Calculations with PBEsol in ABINIT gave the density and mean nearest-neighbour distance shown here for 19 crystals that contain fluorine. Mean atomic masses are taken from the formulas, not from the calculations.

```
crystal    structure  density (g/cm³)  mean nearest-neighbour distance (Å)  mean atomic mass (u)
KWN2F         P4/mmm              6.9                                2.155                    54
YTaPb2F12       C222              6.6                                2.108                    57
ZrNF        P4_2/mmc              6.0                                2.236                    41
InCuNF          P3m1              5.8                                2.010                    53
Ba2IBrF2        P4mm              5.4                                2.923                    87
KAuF4         I4/mcm              5.0                                2.058                    52
Ba2IClF2        P4mm              5.0                                2.884                    79
K2HgF4        I4/mmm              4.3                                2.311                    51
InF3       ReO3 type              4.0                                2.073                    43
Rb2NaAlF6      Fm-3m              3.9                                2.106                    33
KAgF4         I4/mcm              3.7                                2.047                    37
InH2F         P4/mmm              3.7                                1.950                    34
Rb2CrF6        Fm-3m              3.6                                2.096                    37
NbSF2         P4/mmm              3.5                                2.105                    41
K2PbClF6       Fm-3m              3.4                                2.400                    43
YF3        ReO3 type              3.0                                2.166                    36
NaLi7F8        Fm-3m              2.7                                2.019                    14
LiF        rock salt              2.7                                2.007                    13
ScF3       ReO3 type              2.6                                2.009                    25
```

A higher mean atomic mass mostly goes with a higher density in this set. An exception is K2PbClF6: its mean atomic mass is higher than that of Rb2NaAlF6 (43 u against 33 u), but its density is lower (3.4 g/cm³ against 3.9 g/cm³). The lower density of K2PbClF6, despite its heavier atoms, follows from the space they occupy. The volume per atom is 21.163 Å³, compared with 14.390 Å³ for Rb2NaAlF6. Mean atomic mass: 52 u (KAuF4) against 41 u (ZrNF). Density: 5.0 g/cm³ (KAuF4) against 6.0 g/cm³ (ZrNF). Here too the mean atomic mass of KAuF4 is higher and its density is lower, contrary to the tendency. Although the atoms of KAuF4 are heavier than those of ZrNF, KAuF4 has the lower density, because its volume per atom of 17.239 Å³ exceeds the 11.466 Å³ of ZrNF.